The table below lists the calculated mean nearest-neighbour distance, extinction coefficient at 193 nm and refractive index at 589 nm of 6 crystals of three elements. All values were obtained with BEEF-vdW in VASP.

| crystal | mean nearest-neighbour distance (Å) | extinction coefficient at 193 nm | refractive index at 589 nm |
|---|---|---|---|
| Sc2Ge2O7 (C2/m) | 1.8269 | 1.0 | 2.01 |
| Au4TeSe5 (I4/m) | 2.7835 | 1.2 | 2.05 |
| CdCN2 (R-3m) | 1.5320 | 1.0 | 2.27 |
| Cu4TeSe5 (I4/m) | 2.6091 | 1.5 | 2.51 |
| AlAgO2 (R-3m) | 1.9946 | 0.8 | 2.59 |
| ScAgO2 (R-3m) | 2.1233 | 1.1 | 2.61 |

Of all the entries, Au4TeSe5 shows the largest mean nearest-neighbour distance and CdCN2 the smallest: 2.7835 Å against 1.5320 Å. There is a general tendency for the mean nearest-neighbour distance to be larger where the extinction coefficient at 193 nm is higher. The tendency does not hold everywhere. For CdCN2, the extinction coefficient at 193 nm is 1.0, above the 0.8 of AlAgO2, but the mean nearest-neighbour distance of CdCN2, 1.5320 Å, is smaller than that of AlAgO2, 1.9946 Å.